This report covers 10 crystals that contain strontium. For each of them I calculated the formation energy, volume per atom and band gap with TM in VASP, and the table gives the values.

```
crystal	structure	formation energy (eV/atom)	volume per atom (Å³)	band gap (eV)
SrO	P6_3/mmc	-2.7226	20.430	2.284
SrMnWO6	P312	-2.3443	13.381	2.079
SrCu2O2	I4_1/amd	-1.3715	14.332	1.661
Sr3Ga2O6	I4/mmm	-2.5341	13.732	1.216
Sr2AgSbO6	I4/m	-1.8942	13.487	0.757
SrTiGaIr	F-43m	-0.1033	17.784	0.483
SrAs2S6	P-31m	-0.4197	23.181	0.365
SrBiAsS6	P312	-0.3907	25.387	0.147
Sr3Ga2S6	I4/mmm	-1.4868	23.567	0.000
Sr3Ga2Se6	I4/mmm	-1.2966	27.040	0.000
```

- The volume per atom ranges from 13.381 Å³ for SrMnWO6 to 27.040 Å³ for Sr3Ga2Se6.
- I see a general tendency for a larger volume per atom to go with a smaller band gap.
- The trend does not hold for SrO and Sr2AgSbO6. Although the volume per atom of SrO is larger (20.430 Å³ compared with 13.487 Å³), its band gap of 2.284 eV is larger than the 0.757 eV of Sr2AgSbO6.